# Table of elastic constant C11, elastic constant C13, minimum optical phonon frequency and formation energy for crystals of space group P-62m

For this part of the report, 15 crystals of space group P-62m were calculated with PET-OMat-S in UPET, and their elastic constant C11, elastic constant C13, minimum optical phonon frequency and formation energy are given in the table.

```
crystal      C11 (GPa)  C13 (GPa)  min. optical phonon at Γ (cm⁻¹)  formation energy (eV/atom)
Y3Te3N              85         24                             61.6                      -1.434
SrLiP               67         26                             96.2                      -0.967
TiNiSi             266        133                            129.6                      -0.791
VNiSi              320        145                            138.0                      -0.548
CrFeNi2P2          273        150                             75.8                      -0.490
Ti3W3SiGe2         323        140                            119.0                      -0.420
Zr3Ag4Ge2          169        103                             77.2                      -0.331
V3As2Se3           159         33                             49.5                      -0.228
VFeGe              250        127                            100.2                      -0.225
Hf6Ga2W            158        104                             54.5                      -0.193
CuRhAs             211        123                             81.0                      -0.163
Co2NiPtAs2         151        139                            -54.4                      -0.058
W6Si2Ge            299        222                             41.3                       0.109
Cs3NbAl2Ge3         67          5                             51.1                       0.161
LaHf3Bi5            42         31                             12.2                       0.312
```

At the top end, the elastic constant C11 of Ti3W3SiGe2 was 323 GPa. At the bottom end was LaHf3Bi5, with an elastic constant C11 of 42 GPa. I found that a higher elastic constant C11 usually went together with a higher elastic constant C13. An exception to this was Zr3Ag4Ge2: its elastic constant C11 (169 GPa) was higher than that of Co2NiPtAs2 (151 GPa), but its elastic constant C13 (103 GPa) was lower than that of Co2NiPtAs2 (139 GPa). For the 4 crystals that contain silicon, the mean elastic constant C11 came to 302 GPa, compared with 148 GPa for all the others. A negative entry in the phonon table marked an imaginary frequency. We took this to mean that the structure was not stable as it was set up.